Each row is one of 8 crystals of space group Cm that contain copper, with its calculated mean nearest-neighbour distance and Young's modulus. The method was EAM, and the program was LAMMPS.

```
crystal    mean nearest-neighbour distance (Å)  Young's modulus (GPa)
Co2Ni3Cu2                               2.4864                    188
Ni5Cu                                   2.4829                    187
CoNiCu                                  2.4890                    173
NiCu2Pt                                 2.5221                    162
Co4NiCu5                                2.5068                    160
Ni3Cu5                                  2.5137                    159
Cu3Ag2Pt                                2.6666                    106
Cu3AgPt                                 2.5794                     96
```

At the top for Young's modulus stands Co2Ni3Cu2, with 188 GPa. At the bottom stands Cu3AgPt, with 96 GPa. Mean nearest-neighbour distance and Young's modulus run in opposite directions, as a rule. A larger mean nearest-neighbour distance mostly comes with a lower Young's modulus. Exceptions exist. Take Co2Ni3Cu2: its mean nearest-neighbour distance, 2.4864 Å, is larger than that of Ni5Cu, 2.4829 Å. Yet its Young's modulus, 188 GPa, is higher than that of Ni5Cu, 187 GPa. Averaged over the 3 crystals that contain platinum, the Young's modulus is 121 GPa. Over all other crystals it is 173 GPa.